All values below come from SCAN calculations in GPAW 26.7.0 and give the formation energy and mean nearest-neighbour distance of 8 crystals that contain niobium.

| crystal | structure | formation energy (eV/atom) | mean nearest-neighbour distance (Å) |
|---|---|---|---|
| NbRuGe | P-6m2 | −0.51 | 2.585 |
| NbC | rock salt | −0.65 | 2.234 |
| NbGaPt | half-Heusler | −0.94 | 2.587 |
| TaNbC2 | P-6m2 | −0.54 | 2.226 |
| NbInPt | half-Heusler | −0.75 | 2.676 |
| Nb3Ir | Pm-3n | −0.58 | 2.635 |
| NbP | WC type | −1.07 | 2.538 |
| Nb6IrSn | Pm-3 | −0.37 | 2.613 |

The mean nearest-neighbour distance is largest for NbInPt, at 2.676 Å, and smallest for TaNbC2, at 2.226 Å. Sorted by formation energy, the crystals show no clear pattern in mean nearest-neighbour distance.